# Band gap and formation energy of crystals of space group Ima2

The table covers 12 crystals of space group Ima2. Its columns give the band gap and formation energy, computed with r2SCAN in GPAW 26.7.0. Mean atomic mass comes from the chemical formula alone. No calculation was needed for it.

| crystal | mean atomic mass (u) | band gap (eV) | formation energy (eV/atom) |
|---|---|---|---|
| Ba2In2O5 | 64.9 | 1.340 | −2.2933 |
| GaInTeSe | 97.8 | 0.682 | −0.3450 |
| PtSnSeS3 | 81.5 | 0.682 | −0.4842 |
| MgSnTeSe | 87.4 | 0.519 | −0.6342 |
| In2AsP | 83.9 | 0.491 | −0.3867 |
| GeSnSeS3 | 61.1 | 0.358 | −0.3475 |
| CdHgSeS | 106.0 | 0.346 | −0.5206 |
| CdSnTeSe | 109.4 | 0.344 | −0.3384 |
| ZnSnN2 | 53.0 | 0.000 | 0.3452 |
| InCuSe2 | 84.1 | 0.000 | −0.5310 |
| HfTaSi | 129.2 | 0.000 | −0.6847 |
| WSnSeS3 | 79.6 | 0.000 | −0.4813 |

Do not look for a pattern between formation energy and mean atomic mass here. The table shows none. A near match in formation energy (−0.3450 eV/atom for GaInTeSe, −0.3475 eV/atom for GeSnSeS3) does not mean a near match in mean atomic mass. Here it is 97.8 u against 61.1 u. The formation energy ranges from −2.2933 eV/atom for Ba2In2O5 to 0.3452 eV/atom for ZnSnN2.